**Mean nearest-neighbour distance and density of crystals that contain cadmium**

This table covers 6 crystals that contain cadmium. The columns give mean nearest-neighbour distance and density, calculated with SevenNet-l3i5+D3(BJ) using SevenNet. The mean atomic mass column is derived from the formula alone.

| crystal | structure | mean nearest-neighbour distance (Å) | mean atomic mass (u) | density (g/cm³) |
|---|---|---|---|---|
| CdCl2 | P-4m2 | 2.4953 | 61.10 | 3.6 |
| ZnCd2HgS4 | Pm | 2.4409 | 77.38 | 5.4 |
| ZnCdSe2 | P-4m2 | 2.5130 | 83.93 | 5.4 |
| CdSe | zinc blende | 2.6525 | 95.69 | 5.5 |
| ZnCdTeSe | R3m | 2.5577 | 96.09 | 5.6 |
| Zn4CdTe5 | R3m | 2.6597 | 101.19 | 5.7 |

- The mean nearest-neighbour distance and the mean atomic mass tend to rise together.
- The tendency does not hold for CdCl2 and ZnCd2HgS4. CdCl2 has a larger mean nearest-neighbour distance (2.4953 Å vs. 2.4409 Å). Its mean atomic mass is nonetheless lower (61.10 u vs. 77.38 u).
- The largest mean nearest-neighbour distance belongs to Zn4CdTe5. The smallest belongs to ZnCd2HgS4.